A table of mean nearest-neighbour distance, surface energy and density of states near the Fermi level for films with (11-20) faces

We calculated the mean nearest-neighbour distance, surface energy and density of states near the Fermi level of 14 films with (11-20) faces with PBE, using GPAW. The table shows the results.

| crystal | crystal structure | film | mean nearest-neighbour distance (Å) | surface energy (J/m²) | DOS within 0.2 eV of the Fermi level (states/eV per atom) |
|---|---|---|---|---|---|
| Nb2BP(11-20) | P6_3/mmc | 5.0 Å | 2.28 | 2.780 | 0.5 |
| MgB2(11-20) | P6/mmm | 7.7 Å | 1.93 | 2.430 | 0.3 |
| TaCu(11-20) | R-3m | 7.0 Å | 2.62 | 1.918 | 0.9 |
| Ti4PdSi(11-20) | P-6m2 | 6.7 Å | 2.56 | 1.873 | 1.7 |
| PdPt(11-20) | R-3m | 5.6 Å | 2.63 | 1.800 | 2.0 |
| TiTaSi2(11-20) | R-3m | 3.6 Å | 2.45 | 1.741 | 0.6 |
| TiAl(11-20) | WC type | 8.6 Å | 2.74 | 1.496 | 0.9 |
| Si6GeC(11-20) | P3m1 | 5.5 Å | 2.19 | 0.796 | 0.3 |
| YTe(11-20) | NiAs type | 10.6 Å | 3.02 | 0.707 | 0.8 |
| CoNiSi2As2(11-20) | R3m | 8.2 Å | 2.34 | 0.689 | 0.4 |
| CaGa2GeTe(11-20) | P6_3mc | 6.4 Å | 2.67 | 0.575 | 0.4 |
| In(11-20) | R-3m | 9.0 Å | 3.17 | 0.351 | 0.5 |
| InTl(11-20) | R-3m | 10.4 Å | 3.26 | 0.317 | 0.6 |
| Ba2ScAsC(11-20) | P-6m2 | 6.3 Å | 2.73 | 0.291 | 0.7 |

As a tendency, the mean nearest-neighbour distance decreases as the surface energy increases, so crystals with a higher surface energy mostly show a smaller mean nearest-neighbour distance. An exception is TaCu(11-20), whose surface energy of 1.918 J/m² is higher than that of Si6GeC(11-20) (0.796 J/m²), while its mean nearest-neighbour distance, 2.62 Å, is larger than that of Si6GeC(11-20), 2.19 Å.